For 15 crystals that contain boron, the density and volume per atom were calculated with PBE using VASP 6.6.1, and the results are collected in the table below. Note on the mean atomic mass: it follows from the composition and is not an output of the calculations.

| crystal | mean atomic mass (u) | density (g/cm³) | volume per atom (Å³) |
|---|---|---|---|
| B6N (P-1) | 11.3 | 1.95 | 9.59 |
| TiB5 (Pmmm) | 17.0 | 2.21 | 12.79 |
| ScB2N3 (R-3m) | 18.1 | 2.33 | 12.88 |
| BF (P4/mmm) | 14.9 | 3.05 | 8.11 |
| BP4 (I-43m) | 26.9 | 3.11 | 14.39 |
| BN (Aem2) | 12.4 | 3.46 | 5.95 |
| Sc2BSb3 (Cmc2_1) | 77.7 | 4.81 | 26.80 |
| B3As2N (Imm2) | 32.7 | 4.95 | 10.98 |
| Zr2B3 (C2/m) | 43.0 | 5.50 | 12.98 |
| FeB2 (P6/mmm) | 25.8 | 5.92 | 7.24 |
| WSi4B (P6/mmm) | 51.2 | 6.35 | 13.38 |
| B4Bi3P (I-42m) | 87.6 | 8.02 | 18.15 |
| BaTl2B (P6_3/mmc) | 139.2 | 8.11 | 28.51 |
| TlB (I4/mmm) | 107.6 | 10.28 | 17.38 |
| Pd3PtB2 (Pm) | 89.3 | 11.41 | 13.00 |

At 28.51 Å³, the volume per atom of BaTl2B is the largest in the set. At the other end, BN has a volume per atom of 5.95 Å³. On the whole, the mean atomic mass tends to rise with the volume per atom.

For B6N and FeB2 the pattern is reversed: B6N has the larger volume per atom (9.59 Å³ vs 7.24 Å³) but the lower mean atomic mass (11.3 u vs 25.8 u). The comparison of ScB2N3 with B3As2N also runs counter to the trend. With 12.88 Å³, ScB2N3 has the larger volume per atom (the value for B3As2N is 10.98 Å³), but its mean atomic mass of 18.1 u is lower than the 32.7 u obtained for B3As2N. The mean volume per atom is 9.85 Å³ among the 4 crystals that contain nitrogen and 15.70 Å³ among the rest.